**Minimum direct gap, electron affinity and ionisation energy of films with (100) faces**

The following table collects the minimum direct gap, electron affinity and ionisation energy for 7 films with (100) faces. Every entry comes from a calculation with revTPSS in VASP. A relaxation with PBE provided the crystal structures for these calculations.

```
crystal          crystal structure    film  minimum direct gap (eV)  electron affinity (eV)  ionisation energy (eV)
ZrO2(100)                 P4_2/nmc   9.1 Å                    3.187                     2.0                     5.0
SiO2(100)                 P4_12_12  12.7 Å                    2.493                     4.8                     7.3
BaSrZrHfO6(100)                I-4   8.8 Å                    3.885                     2.0                     5.7
Al2SbAs(100)                 P-4m2  19.1 Å                    1.161                     4.3                     5.0
CsAuBr3(100)                I4/mmm   4.0 Å                    0.535                     5.1                     5.6
GeSe2(100)                    Fdd2   9.8 Å                    1.294                     4.2                     5.5
Al3As2N(100)                 I-4m2   3.8 Å                    1.132                     3.8                     5.0
```

Comparing the columns, crystals with a larger minimum direct gap mostly have a smaller electron affinity. Compare SiO2(100) and Al3As2N(100). SiO2(100) has the larger minimum direct gap, 2.493 eV against 1.132 eV. But its electron affinity, 4.8 eV, is larger than the 3.8 eV of Al3As2N(100). The 3 crystals that contain oxygen have a mean electron affinity of 2.9 eV. For the others, the mean is 4.3 eV.